**Mean nearest-neighbour distance and density of crystals of space group P3m1**

For 14 crystals of space group P3m1, the table gives mean nearest-neighbour distance and density as calculated with PBE+D3(BJ) in GPAW 26.7.0. The mean atomic mass is not a calculated result but follows from the formula.

| crystal | mean nearest-neighbour distance (Å) | density (g/cm³) | mean atomic mass (u) |
|---|---|---|---|
| ZrSn4TeSe9 | 2.733 | 6.04 | 94 |
| AgSbTeO | 2.447 | 7.34 | 93 |
| MgZnO2 | 1.980 | 4.22 | 30 |
| Sn2TeSe2S | 2.772 | 5.99 | 93 |
| AlGa2P2N | 2.145 | 3.86 | 40 |
| ReW3Se6S2 | 2.491 | 9.30 | 106 |
| Cd2AsBr | 2.633 | 5.10 | 95 |
| Bi6TeSe5 | 2.964 | 8.26 | 148 |
| Ga3InTe4 | 2.627 | 5.59 | 104 |
| Al4SeS3 | 2.348 | 2.65 | 35 |
| HfTaSe2S2 | 2.547 | 7.57 | 97 |
| Al2SbP | 2.444 | 3.53 | 52 |
| NbSnSe2S2 | 2.582 | 5.64 | 72 |
| CaClF | 2.503 | 2.60 | 32 |

The mean atomic mass mostly rises with the mean nearest-neighbour distance: a larger mean nearest-neighbour distance tends to mean a higher mean atomic mass. Against this tendency, Sn2TeSe2S has a larger mean nearest-neighbour distance than ReW3Se6S2 (2.772 Å against 2.491 Å) and yet a lower mean atomic mass (93 u against 106 u).

Bi6TeSe5 has the largest mean nearest-neighbour distance, 2.964 Å, and MgZnO2 the smallest, 1.980 Å. The mean nearest-neighbour distance hardly differs between ReW3Se6S2 (2.491 Å) and CaClF (2.503 Å), while the mean atomic mass does (106 u against 32 u).